## Overview of outward shift of the neighbours and maximum shift of a host atom in point defects in crystals that contain lead

Below are the outward shift of the neighbours and maximum shift of a host atom of 9 point defects in crystals that contain lead. All values were calculated with PET-MAD-S 1.6 using UPET 0.3.1.

```
crystal     crystal structure                                             defect  mean outward shift of neighbours (Å)  max. shift of a host atom (Å)
PbSe                rock salt                Pb-on-Se antisite, cell of 32 atoms                                 0.014                            0.0
PbSnS2                   Pmmm  Sn-on-Pb antisite (site 1 of 2), cell of 24 atoms                                -0.041                            0.0
AgPb                CsCl type                       Ag vacancy, cell of 31 atoms                                -0.103                            0.1
Pb2SeS                   R-3m                        S vacancy, cell of 27 atoms                                -0.057                            0.2
SnPb5Se2S4               Cmmm   S-on-Pb antisite (site 3 of 3), cell of 24 atoms                                 0.106                            0.3
TaPbS2               P6_3/mmc                Ta-on-Pb antisite, cell of 32 atoms                                -0.337                            0.3
MgPbSeC                   R3m                 C-on-Se antisite, cell of 28 atoms                                -0.369                            0.4
PbTe                rock salt                       Te vacancy, cell of 31 atoms                                -0.183                            0.6
Si2Pb3C3                    –   C vacancy (site 1 of 3), sheet, cell of 31 atoms                                -1.668                            1.7
```

Crystals with a larger outward shift of the neighbours mostly have a smaller maximum shift of a host atom. The S-on-Pb antisite in SnPb5Se2S4 and the Ag vacancy in AgPb go against this tendency. The outward shift of the neighbours of the S-on-Pb antisite in SnPb5Se2S4 is larger (0.106 Å against -0.103 Å), but its maximum shift of a host atom is larger (0.3 Å against 0.1 Å).